Volume per atom and minimum direct gap of crystals of space group C2/m

We ran r2SCAN calculations in the unnamed code for 14 crystals of space group C2/m and report their volume per atom and minimum direct gap in the following table. The column with the mean atomic mass needs no calculation, since the formula fixes it.

| crystal | mean atomic mass (u) | volume per atom (Å³) | minimum direct gap (eV) |
|---|---|---|---|
| Cd2Bi2O7 | 68.62 | 16.55 | 0.622 |
| Si4Sn | 46.21 | 22.70 | 0.631 |
| Si3Ge2 | 45.90 | 21.10 | 1.004 |
| TlAu7O4 | 137.26 | 19.01 | 1.103 |
| Sc3InN4 | 38.21 | 11.69 | 1.110 |
| Na2In3AgS6 | 57.56 | 20.57 | 1.323 |
| BaW2O6 | 66.78 | 15.14 | 1.666 |
| Ce3TiO8 | 49.68 | 12.36 | 2.041 |
| SiSn3O8 | 42.68 | 10.89 | 2.153 |
| Ti3Pb2O8 | 52.77 | 13.89 | 2.154 |
| Mg2V2O7 | 23.86 | 12.04 | 3.055 |
| Mg4Zn3O7 | 28.95 | 9.48 | 3.679 |
| Sr2MgB2O6 | 28.83 | 11.31 | 5.454 |
| Li3Al2GaO6 | 20.04 | 8.27 | 6.412 |

At the top of the range in volume per atom sits Si4Sn with 22.70 Å³, and at the bottom Li3Al2GaO6 with 8.27 Å³. In most cases, the crystal with the larger minimum direct gap has the smaller volume per atom. Against the tendency, the volume per atom of Ti3Pb2O8 is larger than that of Sc3InN4 (13.89 Å³ against 11.69 Å³), even though Ti3Pb2O8 has the larger minimum direct gap (2.154 eV against 1.110 eV). Compare TlAu7O4 (minimum direct gap 1.103 eV, volume per atom 19.01 Å³) with Sc3InN4 (minimum direct gap 1.110 eV, volume per atom 11.69 Å³): close in the first, clearly apart in the second. If we take only the 10 crystals that contain oxygen, the mean volume per atom is 12.89 Å³, compared with 19.02 Å³ for the remaining ones.